We calculate the minimum direct gaps of 12 crystals that contain zinc with PBE+U in VASP, and the table below gives the results. We relax the crystal structures with PBEsol before these calculations. Unlike the other columns, the mean atomic mass follows directly from the formula.

```
crystal,structure,minimum direct gap (eV),mean atomic mass (u)
Zn2Cd2TeSe3,Pm,0.909,90
Mg2Zn3Te5,R3m,1.693,88
ZnSe,wurtzite,1.823,72
ZnS,P6_3mc,2.582,49
ZnSnO3,C2/m,1.137,46
ZnSnO3,R-3,2.059,46
ZnO,wurtzite,1.430,41
NaScZn4N4,P2/m,1.392,39
MgZn3O4,I-42m,1.875,36
KLuZnH6,P3m1,1.558,32
ZnSiO3,R-3,4.529,28
KLaZnH6,P3m1,1.676,28
```

The mean atomic mass does not follow the minimum direct gap in any clear way in this set. Zn2Cd2TeSe3 gives the smallest minimum direct gap we find in this table, 0.909 eV, while ZnSiO3 gives the largest minimum direct gap, 4.529 eV.